### Volume per atom, density, formation energy and net spin moment per atom for a set of crystals that contain titanium

Using PBEsol as implemented in GPAW 26.7.0, the volume per atom, density, formation energy and net spin moment per atom of 6 crystals that contain titanium were calculated. The results are shown below.

```
crystal              volume per atom (Å³)  density (g/cm³)  formation energy (eV/atom)  net moment per atom (μB)
Ca3TiAs2C (P-6m2)                  22.349            3.502                     -0.3807                     0.169
Ti6VSiC4 (P-6m2)                   11.909            4.814                     -0.7227                     0.047
TiVO3 (R3c)                         9.999            4.876                     -2.6827                     0.000
ScTiCu2 (Pmm2)                     15.182            6.013                     -0.1370                     0.091
BaTiGa4 (P6/mmm)                   21.081            6.093                     -0.3183                     0.177
TiFe2Co2Ni7 (P-4m2)                10.870            8.762                     -0.1712                     0.920
```

The formation energy and the net spin moment per atom tend to rise together: a higher formation energy usually comes with a larger net spin moment per atom. For ScTiCu2 (formation energy -0.1370 eV/atom, net spin moment per atom 0.091 μB) and BaTiGa4 (formation energy -0.3183 eV/atom, net spin moment per atom 0.177 μB), the tendency fails: the higher formation energy belongs to ScTiCu2, yet its net spin moment per atom is smaller. ScTiCu2 shows the highest formation energy in the table (-0.1370 eV/atom), while the lowest belongs to TiVO3 (-2.6827 eV/atom).